Each of the 9 oxygen vacancies in crystals that contain oxygen in this table has its defect formation energy, outward shift of the neighbours and maximum shift of a host atom given, calculated with PBEsol in Quantum ESPRESSO 7.5.

```
crystal    crystal structure                                                    defect  defect formation energy (eV)  mean outward shift of neighbours (Å)  max. shift of a host atom (Å)
Sc2O3                   R-3c                               O vacancy, cell of 39 atoms                           6.7                                  0.03                           0.04
Zr3HfO8                 Pmm2                 O vacancy (site 2 of 6), cell of 23 atoms                           6.0                                 -0.05                           0.09
MgZn2CdO4               P3m1       O vacancy (next to 1 Mg and 3 Zn), cell of 31 atoms                           4.5                                 -0.08                           0.10
Ba2TiNbO6             P4/mmm       O vacancy (next to 1 Nb and 1 Ti), cell of 29 atoms                           6.2                                  0.06                           0.07
ReW2O9                  Cmmm                 O vacancy (site 3 of 4), cell of 23 atoms                           4.4                                  0.08                           0.20
MgZn4O5                 R-3m                 O vacancy (site 1 of 3), cell of 39 atoms                           5.2                                 -0.03                           0.13
Au2O                   Pn-3m                               O vacancy, cell of 23 atoms                           0.4                                 -0.36                           0.36
ZnCdO2                  P3m1                 O vacancy (site 4 of 6), cell of 35 atoms                           3.9                                 -0.11                           0.36
V2CrAuO7                  C2  O vacancy (next to 1 Au, 1 Cr and 1 V), cell of 32 atoms                           3.1                                 -0.36                           1.42
```

Crystals with a larger outward shift of the neighbours mostly have a higher defect formation energy too. The O vacancy in ReW2O9 and the O vacancy in Zr3HfO8 go against this. The O vacancy in ReW2O9 has the larger outward shift of the neighbours, 0.08 Å to -0.05 Å, while its defect formation energy of 4.4 eV is lower than the 6.0 eV of the O vacancy in Zr3HfO8. The defects are neutral, and their energies are for atoms exchanged with the pure elements.